## Crystals that contain hafnium: density and mean nearest-neighbour distance

For 17 crystals that contain hafnium, the density and mean nearest-neighbour distance were calculated with MACE-MPA-0 in MACE. The values are given below.

| crystal | structure | density (g/cm³) | mean nearest-neighbour distance (Å) |
|---|---|---|---|
| Li8HfO6 | R-3 | 4.014 | 1.9583 |
| Lu2MgHfO6 | R3 | 8.528 | 2.0912 |
| HfIr | P4/mmm | 17.652 | 2.8409 |
| ZrHf2GeO8 | P-4m2 | 8.018 | 2.0077 |
| ZrHfNbPb3O9 | P3m1 | 8.447 | 2.1075 |
| BaSrHfPbO6 | P4_2/mmc | 7.692 | 2.2686 |
| Hf2Ge3SnO9 | P3m1 | 6.432 | 2.0207 |
| HfWB2 | Amm2 | 13.924 | 2.1103 |
| HfMoN2 | P-3m1 | 11.143 | 2.2461 |
| HfVSe4 | P2_1/c | 6.736 | 2.5372 |
| HfO2 | C2/m | 7.882 | 2.0022 |
| HfNbC2 | Fd-3m | 10.297 | 2.2764 |
| Mg4ZrHfO8 | C2/m | 4.847 | 2.0531 |
| CaLiLaHf3O9 | P3m1 | 6.806 | 2.0826 |
| HfTa2NbV2C4 | Pc | 10.575 | 2.1430 |
| HfSn3O8 | C2 | 3.638 | 1.9552 |
| ZrHfO4 | I-4m2 | 6.311 | 2.0893 |

Density: maximum for HfIr (17.652 g/cm³), minimum for HfSn3O8 (3.638 g/cm³). The density and the mean nearest-neighbour distance tend to increase together. An exception is Lu2MgHfO6: its density is higher than that of HfVSe4 (8.528 g/cm³ against 6.736 g/cm³), yet its mean nearest-neighbour distance is smaller (2.0912 Å against 2.5372 Å).